Here we look at 7 crystals that contain aluminium. Their band gaps were calculated with MS1, using VASP, and are given in the table. For the crystal structures we relied on a previous relaxation done with PBEsol. The mean atomic mass column is simply worked out from each formula.

```
crystal	structure	band gap (eV)	mean atomic mass (u)
Al3Pd5	Cmmm	0.00	76.63
Al3Ag5	Cmmm	0.00	77.54
Li2AlGaTe4	Pc	2.13	77.62
Li4Al2Ga2Te5Se3	P1	2.25	68.51
Li2AlGaTe2Se2	P1	2.53	65.47
Li2AlGaTeSe3	P1	2.67	59.39
Li2AlGaSe4	Pc	2.96	53.31
```

When we compare the band gap with the mean atomic mass, we see that a larger band gap usually comes with a lower mean atomic mass. Li2AlGaTe4 and Al3Pd5 depart from this pattern. The band gap is larger for Li2AlGaTe4 (2.13 eV) than for Al3Pd5 (0.00 eV), yet the mean atomic mass of Li2AlGaTe4, at 77.62 u, is higher than the 76.63 u found for Al3Pd5. The 4 crystals that contain selenium have a mean band gap of 2.60 eV, compared with 0.71 eV for the others.